The table lists the longitudinal speed of sound, elastic constant C12 and density of 10 crystals of space group P4/mmm, calculated with PET-MAD-S 1.6 in UPET 0.3.1.

| crystal | longitudinal speed of sound (km/s) | C12 (GPa) | density (g/cm³) |
|---|---|---|---|
| CsGeI2Br | 2.82 | 5.3 | 4.571 |
| Li4PbSe2I2 | 3.08 | 22.3 | 4.293 |
| HgSnTeS | 3.29 | 37.8 | 7.359 |
| NaLiBr2 | 3.64 | 17.5 | 3.324 |
| K2AlF5 | 5.05 | 14.7 | 2.592 |
| NaLiCl2 | 5.15 | 22.5 | 2.133 |
| GaBiN2 | 5.38 | 94.3 | 9.374 |
| VZn6Mo | 5.38 | 100.2 | 8.168 |
| ReWO6 | 7.51 | 57.7 | 7.214 |
| Na2TiCrO6 | 9.09 | 100.7 | 3.781 |

The table shows a tendency for the longitudinal speed of sound to rise with the elastic constant C12. Contrary to this tendency, the longitudinal speed of sound of Li4PbSe2I2 (3.08 km/s) is lower than that of K2AlF5 (5.05 km/s), even though the elastic constant C12 of Li4PbSe2I2 (22.3 GPa) is higher than that of K2AlF5 (14.7 GPa). It cannot be inferred from these calculations that all of the crystals are obtainable in practice, and some have so far been proposed only theoretically.